We calculated the band gaps of 12 crystals that contain oxygen with PBE+D3(BJ) in GPAW, and the results are listed below. Before these calculations, all structures were relaxed with r2SCAN. The mean atomic mass is not a result of the calculations. It follows directly from the formula.

| crystal | band gap (eV) | mean atomic mass (u) |
|---|---|---|
| BeO (P4_2/mnm) | 7.3 | 13 |
| CaCO3 (Pnma) | 4.8 | 20 |
| SiO2 (P6_222) | 6.0 | 20 |
| MgSiO3 (Cm) | 1.6 | 20 |
| CaCdC2O6 (P2_1/c) | 3.9 | 27 |
| SiGeS2O2 (C2) | 2.7 | 33 |
| SiGeS3O (P1) | 2.8 | 35 |
| ZnO (P4_2/mnm) | 0.8 | 41 |
| MgZn2CdO4 (P1) | 1.0 | 41 |
| GaInO3 (P6_3/mmc) | 1.6 | 47 |
| In2TeO2 (I4/mmm) | 0.0 | 78 |
| Bi2TeO2 (I4/mmm) | 0.0 | 116 |

If you sort the crystals by mean atomic mass, the band gap generally falls as you go, if not at every single step. Not all crystals follow this pattern. The mean atomic mass is higher for SiGeS3O (35 u) than for MgSiO3 (20 u), whereas the band gap of SiGeS3O (2.8 eV) is larger than that of MgSiO3 (1.6 eV). Keep in mind that PBE+D3(BJ) usually gives band gaps smaller than those measured.